## Calculated minimum direct gap and ionisation energy of films that contain tellurium

The table lists the minimum direct gap and ionisation energy of 15 films that contain tellurium. All values were calculated with r2SCAN in the unnamed plane-wave code.

| crystal | crystal structure | film | minimum direct gap (eV) | ionisation energy (eV) |
|---|---|---|---|---|
| TeO2(100) | P2_12_12_1 | 4.3 Å | 4.0 | 6.27 |
| MgZn2Te3(100) | Imm2 | 8.7 Å | 2.6 | 5.67 |
| Cd4HgTe4Se(100) | Imm2 | 4.5 Å | 2.1 | 5.62 |
| ZnCdTe2(11-20) | P3m1 | 11.0 Å | 2.1 | 5.54 |
| Mg5Zn5Te6S4(110) | – | 11 Å, S at the surface | 2.1 | 5.58 |
| ZnCd2Te3(100) | Imm2 | 8.9 Å | 2.0 | 5.52 |
| Cd5TeSeS3(11-20) | R3m | 6.4 Å | 2.0 | 5.86 |
| Zn5TeSe2S2(100) | Imm2 | 6.0 Å | 1.9 | 5.40 |
| MgHgTe2(11-20) | R3m | 9.2 Å | 1.6 | 5.61 |
| Ga2In2Te5S(010) | Cm | 4.2 Å | 1.6 | 5.82 |
| HgTe(110) | zinc blende | 4.6 Å | 1.6 | 5.20 |
| Zn4CdTeSe4(010) | Imm2 | 8.2 Å | 1.5 | 5.23 |
| Cd2Hg3Te3Se2(010) | Cm | 6.9 Å | 1.3 | 5.38 |
| GeSn4Te4Se(11-20) | R3m | 4.3 Å | 1.1 | 4.91 |
| Bi2TeO2(101) | I4/mmm | 11.4 Å | 1.1 | 4.13 |

Where the ionisation energy is higher, the minimum direct gap is mostly larger too. Ga2In2Te5S(010) is an exception. Its ionisation energy is higher than that of ZnCdTe2(11-20), 5.82 eV against 5.54 eV. Yet its minimum direct gap is smaller, 1.6 eV against 2.1 eV.